The table below lists the outward shift of the neighbours and maximum shift of a host atom of 17 molybdenum vacancies, which I calculated with rev-vdW-DF2 in VASP.

```
crystal    crystal structure                                                                defect  mean outward shift of neighbours (Å)  max. shift of a host atom (Å)
MoSe2               P6_3/mmc                                          Mo vacancy, cell of 23 atoms                                -0.056                           0.06
MoTe2               P6_3/mmc  Mo vacancy, +2% biaxial strain in the (0001) plane, cell of 23 atoms                                -0.044                           0.06
Mo2Se3S                 Imm2                   Mo vacancy (next to 4 S and 2 Se), cell of 23 atoms                                 0.004                           0.07
W2Mo2SeS7               P3m1                            Mo vacancy (site 1 of 2), cell of 35 atoms                                 0.045                           0.07
MoSeS                  P-6m2                           Mo vacancy (next to 6 Se), cell of 23 atoms                                -0.080                           0.08
WMoTe3S                 P3m1                                          Mo vacancy, cell of 23 atoms                                -0.093                           0.10
Mo2Te3Se                P3m1                  Mo vacancy (next to 3 Se and 3 Te), cell of 23 atoms                                -0.037                           0.11
WMoSe2S2                P3m1                                          Mo vacancy, cell of 23 atoms                                -0.034                           0.11
VReMo2S8                Pmm2                            Mo vacancy (site 2 of 2), cell of 23 atoms                                 0.016                           0.13
TiMo3S8                P-6m2                            Mo vacancy (site 1 of 2), cell of 35 atoms                                 0.062                           0.14
WMoTe2S2                P3m1                                          Mo vacancy, cell of 23 atoms                                -0.048                           0.16
WMoO4                  P-6m2  Mo vacancy, +2% biaxial strain in the (0001) plane, cell of 23 atoms                                 0.123                           0.16
Mo4Se7S                 P3m1                            Mo vacancy (site 4 of 4), cell of 35 atoms                                 0.037                           0.18
MoTeSe                    Cm                  Mo vacancy (next to 1 Se and 5 Te), cell of 23 atoms                                -0.082                           0.32
Mo3SnS8                P-6m2                            Mo vacancy (site 1 of 2), cell of 35 atoms                                 0.042                           0.33
Mo4Te5Se3                 Pm                            Mo vacancy (site 2 of 4), cell of 23 atoms                                -0.054                           0.34
Mo4Te7Se                  Pm                            Mo vacancy (site 1 of 4), cell of 23 atoms                                -0.048                           0.43
```

I could not identify a clear trend linking the maximum shifts of a host atom to the outward shifts of the neighbours in this set.